We calculated the elastic constant C13, density of states near the Fermi level and longitudinal speed of sound of 10 crystals that contain chromium with PBEsol, using VASP 6.6.1. The results are given in the table.

| crystal | structure | C13 (GPa) | DOS within 0.2 eV of the Fermi level (states/eV per atom) | longitudinal speed of sound (km/s) |
|---|---|---|---|---|
| SrCrO2 | P4/mmm | 71.62 | 0.74 | 6.23 |
| Cr2In | I4/mmm | 132.38 | 0.91 | 5.87 |
| CrAlMo | I4mm | 140.69 | 0.89 | 6.77 |
| TiCr2WC2 | P4mm | 151.20 | 0.60 | 7.44 |
| CrB | I4_1/amd | 161.51 | 0.52 | 10.05 |
| TiCrC2 | R-3m | 178.36 | 0.48 | 10.13 |
| Cr3B2 | P4/mbm | 192.20 | 0.77 | 9.48 |
| Cr2B | I4/mcm | 206.61 | 0.87 | 9.14 |
| CrMoCN | P-6m2 | 208.04 | 0.38 | 9.44 |
| CrMo3N4 | P-6m2 | 222.41 | 0.52 | 8.81 |

There is a tendency for the density of states near the Fermi level to decrease as the longitudinal speed of sound increases. For Cr3B2 and CrMo3N4 the order is not as expected. Cr3B2 has a higher longitudinal speed of sound (9.48 km/s against 8.81 km/s) and a higher density of states near the Fermi level (0.77 states/eV per atom against 0.52 states/eV per atom). CrB and CrMoCN are also an exception. CrB has the higher longitudinal speed of sound (10.05 km/s against 9.44 km/s), yet its density of states near the Fermi level is higher (0.52 states/eV per atom against 0.38 states/eV per atom). The longitudinal speed of sound ranges from 5.87 km/s for Cr2In to 10.13 km/s for TiCrC2.